Calculations with PBE+D3(BJ) in VASP gave the layer spacing, energy above the bulk and electron affinity of 13 sheets that contain bismuth, which are collected in the table.

| crystal | form | layer spacing (Å) | energy above the bulk (J/m²) | electron affinity (eV) |
|---|---|---|---|---|
| BiSb7Te12 | 2 layers | 10.0438 | 0.478 | 4.275 |
| BiSbTe3 | 3 layers | 10.0940 | 0.473 | 4.369 |
| BiSb3Te6 | 3 layers | 10.0722 | 0.455 | 4.335 |
| BiClO | 2 layers | 7.4381 | 0.439 | 4.771 |
| Bi2Sb4Te6Se3 | 2 layers | 9.9070 | 0.434 | 4.422 |
| Bi4Te4SeS | 2 layers | 9.9201 | 0.431 | 4.560 |
| BiSbSe3 | 2 layers | 9.4738 | 0.415 | 4.892 |
| Bi2Se2S | 2 layers | 9.4052 | 0.398 | 5.075 |
| InBiSe3 | 2 layers | 9.3688 | 0.382 | 5.058 |
| AgBiP2Se6 | 2 layers | 6.5872 | 0.374 | 4.067 |
| BiAsN2F2 | 2 layers | 6.1524 | 0.330 | 3.766 |
| BiSbI6 | 3 layers | 6.8708 | 0.218 | 3.939 |
| NaBiCl4 | 2 layers | 5.8101 | 0.183 | 4.732 |

A larger layer spacing mostly goes together with a higher energy above the bulk in this table. One departure from this concerns BiSbSe3 and BiClO. Although the layer spacing of BiSbSe3 is larger, at 9.4738 Å against 7.4381 Å, its energy above the bulk is lower, at 0.415 J/m² against 0.439 J/m². The energy above the bulk ranges from 0.183 J/m² for NaBiCl4 to 0.478 J/m² for BiSb7Te12. For the 5 entries that contain tellurium, the mean energy above the bulk comes to 0.454 J/m². The rest of the table averages 0.342 J/m².